The volume per atom, density and formation energy shown here were obtained from r2SCAN calculations in the unnamed plane-wave code for 9 crystals that contain tellurium. No calculation was needed for the mean atomic mass, as it was obtained from the formula of each crystal.

<table>
<tr><th>crystal</th><th>structure</th><th>volume per atom (Å³)</th><th>density (g/cm³)</th><th>formation energy (eV/atom)</th><th>mean atomic mass (u)</th></tr>
<tr><td>CdHg4Te4Se</td><td>R-3m</td><td>27.35</td><td>9.1</td><td>−0.124</td><td>150.4</td></tr>
<tr><td>Mg2Pb2Te3Se</td><td>Pmmm</td><td>29.69</td><td>6.5</td><td>−0.732</td><td>115.6</td></tr>
<tr><td>Ba3Cu4PbTe8</td><td>I4mm</td><td>30.68</td><td>6.4</td><td>−0.861</td><td>118.4</td></tr>
<tr><td>La3Te2S</td><td>I4/mmm</td><td>31.48</td><td>6.2</td><td>−1.988</td><td>117.3</td></tr>
<tr><td>GeSn2Te4</td><td>C2/m</td><td>31.55</td><td>6.2</td><td>−0.131</td><td>117.2</td></tr>
<tr><td>Zn3CdTe4</td><td>P6_3mc</td><td>30.16</td><td>5.6</td><td>−0.553</td><td>102.4</td></tr>
<tr><td>Cd5TeSe3S</td><td>Imm2</td><td>29.31</td><td>5.4</td><td>−0.722</td><td>95.9</td></tr>
<tr><td>Mg2Cd2TeS3</td><td>R3m</td><td>26.24</td><td>3.9</td><td>−1.122</td><td>62.2</td></tr>
<tr><td>Ti3Ag2P6TeO24</td><td>R3</td><td>13.11</td><td>3.7</td><td>−2.351</td><td>29.4</td></tr>
</table>

Of all the crystals in the table, CdHg4Te4Se had the highest density (9.1 g/cm³), and Ti3Ag2P6TeO24 had the lowest density (3.7 g/cm³). When the crystals were compared, those with a higher density mostly also had a higher mean atomic mass. The trend was broken by Mg2Pb2Te3Se and La3Te2S: although the density of Mg2Pb2Te3Se (6.5 g/cm³) was higher than that of La3Te2S (6.2 g/cm³), its mean atomic mass (115.6 u) was lower than that of La3Te2S (117.3 u). Although its atoms were heavier, La3Te2S was less dense than Mg2Pb2Te3Se because they took up more room, with a volume per atom of 31.48 Å³ against 29.69 Å³. The 3 crystals that contain selenium had a mean density of 7.0 g/cm³, while the mean for the remaining crystals was 5.3 g/cm³.